## Calculated energy above the bulk and mean nearest-neighbour distance for sheets that contain tellurium

Recorded below are the energy above the bulk and mean nearest-neighbour distance of 13 sheets that contain tellurium. Every value was calculated with LDA using SIESTA 5.4.2.

```json
[
  {"crystal": "GaGeTe", "form": "2 layers", "energy above the bulk (J/m²)": 0.20, "mean nearest-neighbour distance (Å)": 2.4977},
  {"crystal": "GaTe", "form": "4 layers", "energy above the bulk (J/m²)": 0.20, "mean nearest-neighbour distance (Å)": 2.5344},
  {"crystal": "InTe", "form": "2 layers", "energy above the bulk (J/m²)": 0.22, "mean nearest-neighbour distance (Å)": 2.7856},
  {"crystal": "ZrSnTe2Se2", "form": "2 layers", "energy above the bulk (J/m²)": 0.27, "mean nearest-neighbour distance (Å)": 2.7684},
  {"crystal": "In2Te5", "form": "2 layers", "energy above the bulk (J/m²)": 0.29, "mean nearest-neighbour distance (Å)": 2.8129},
  {"crystal": "BiTeCl", "form": "3 layers", "energy above the bulk (J/m²)": 0.34, "mean nearest-neighbour distance (Å)": 2.9517},
  {"crystal": "CdPbTe2", "form": "3 layers", "energy above the bulk (J/m²)": 0.35, "mean nearest-neighbour distance (Å)": 2.8470},
  {"crystal": "GeSb2Te2S2", "form": "2 layers", "energy above the bulk (J/m²)": 0.37, "mean nearest-neighbour distance (Å)": 2.7860},
  {"crystal": "TiPtTe2Se2", "form": "3 layers", "energy above the bulk (J/m²)": 0.37, "mean nearest-neighbour distance (Å)": 2.5429},
  {"crystal": "ZrTiTe4", "form": "2 layers", "energy above the bulk (J/m²)": 0.43, "mean nearest-neighbour distance (Å)": 2.7783},
  {"crystal": "MoTeS", "form": "5 layers", "energy above the bulk (J/m²)": 0.55, "mean nearest-neighbour distance (Å)": 2.5103},
  {"crystal": "Pt2TeSe3", "form": "single layer", "energy above the bulk (J/m²)": 0.61, "mean nearest-neighbour distance (Å)": 2.5558},
  {"crystal": "ScSbTe2S", "form": "3 layers", "energy above the bulk (J/m²)": 0.77, "mean nearest-neighbour distance (Å)": 2.8076}
]
```

In2Te5 and ScSbTe2S have almost the same mean nearest-neighbour distance (2.8129 Å and 2.8076 Å) but a clearly different energy above the bulk (0.29 J/m² and 0.77 J/m²). Between mean nearest-neighbour distance and energy above the bulk the table reveals no consistent trend. A mean energy above the bulk of 0.56 J/m² is found for the 3 crystals that contain sulfur, and of 0.33 J/m² for the rest.